# Results for films that contain strontium: surface energy and mean nearest-neighbour distance

For 10 films that contain strontium, the table lists surface energy and mean nearest-neighbour distance. These are calculated values, obtained with SevenNet-0 in SevenNet.

<table>
<tr><th>crystal</th><th>crystal structure</th><th>film</th><th>surface energy (J/m²)</th><th>mean nearest-neighbour distance (Å)</th></tr>
<tr><td>Sr2MgWO6(100)</td><td>I4/m</td><td>11.3 Å</td><td>1.22</td><td>2.03</td></tr>
<tr><td>Sr2ZrTiO6(100)</td><td>I4/m</td><td>8.5 Å</td><td>0.95</td><td>2.07</td></tr>
<tr><td>BaSrHf2O6(100)</td><td>I-42m</td><td>5.8 Å</td><td>0.93</td><td>2.11</td></tr>
<tr><td>SrS(110)</td><td>rock salt</td><td>4.2 Å</td><td>0.66</td><td>2.81</td></tr>
<tr><td>Sr2VO4(001)</td><td>I4/mmm</td><td>12.8 Å</td><td>0.60</td><td>2.13</td></tr>
<tr><td>Sr2MgSb2(100)</td><td>Cmc2_1</td><td>7.1 Å</td><td>0.56</td><td>3.01</td></tr>
<tr><td>SrSi(001)</td><td>Cmcm</td><td>10.1 Å</td><td>0.51</td><td>2.82</td></tr>
<tr><td>Sr4As2O(100)</td><td>I4/mmm</td><td>12.0 Å</td><td>0.48</td><td>2.76</td></tr>
<tr><td>SrCd(110)</td><td>CsCl type</td><td>8.4 Å</td><td>0.27</td><td>3.44</td></tr>
<tr><td>BaSrI2F2(010)</td><td>P2_1/m</td><td>4.6 Å</td><td>0.22</td><td>2.65</td></tr>
</table>

There is a general tendency for the surface energy to be lower where the mean nearest-neighbour distance is larger. Take Sr2MgSb2(100) and BaSrI2F2(010), which do not fit: the mean nearest-neighbour distance of Sr2MgSb2(100) is larger (3.01 Å, against 2.65 Å for BaSrI2F2(010)), whilst its surface energy is higher (0.56 J/m², against 0.22 J/m²).